**Computed values of volume per atom, effective hole mass, effective electron mass and formation energy for crystals that contain sulfur**

For 11 crystals that contain sulfur, the table gives the volume per atom, effective hole mass, effective electron mass and formation energy as calculated with PBE+D3(BJ) in VASP.

| crystal | structure | volume per atom (Å³) | hole mass (mₑ) | electron mass (mₑ) | formation energy (eV/atom) |
|---|---|---|---|---|---|
| Ga6In6Te2Se9S | P31m | 27.8 | 0.1 | 0.1 | −0.4474 |
| Bi2Sb6Te6SeS5 | Pm | 28.1 | 0.3 | 0.2 | −0.2466 |
| Ga4Se3S | P-6m2 | 23.6 | 0.3 | 0.2 | −0.5908 |
| Sb4Te3S3 | P2_1/m | 27.9 | 0.3 | 0.2 | −0.2073 |
| As2S3 | C2/m | 20.5 | 0.4 | 0.3 | −0.2014 |
| Sn3Se2S4 | Cm | 23.6 | 1.1 | 0.3 | −0.4672 |
| Zn2SO4 | P2/c | 14.2 | 0.7 | 0.4 | −1.1929 |
| HfSnS4 | P-3m1 | 22.0 | 0.7 | 0.5 | −1.1119 |
| ZrHf3Se2S6 | Pm | 22.3 | 0.4 | 0.5 | −1.5997 |
| HfSeS | P3m1 | 22.9 | 0.3 | 0.5 | −1.5169 |
| Mo2TeS3 | P3m1 | 18.8 | 0.9 | 0.6 | −0.7755 |

A larger effective electron mass is, for the most part, accompanied by a lower formation energy. Compare As2S3 and Ga6In6Te2Se9S: the first has the larger effective electron mass, 0.3 mₑ against 0.1 mₑ, but its formation energy is higher, −0.2014 eV/atom against −0.4474 eV/atom. Taking the 3 crystals that contain hafnium as a group, their mean formation energy is −1.4095 eV/atom, against −0.5161 eV/atom for all others.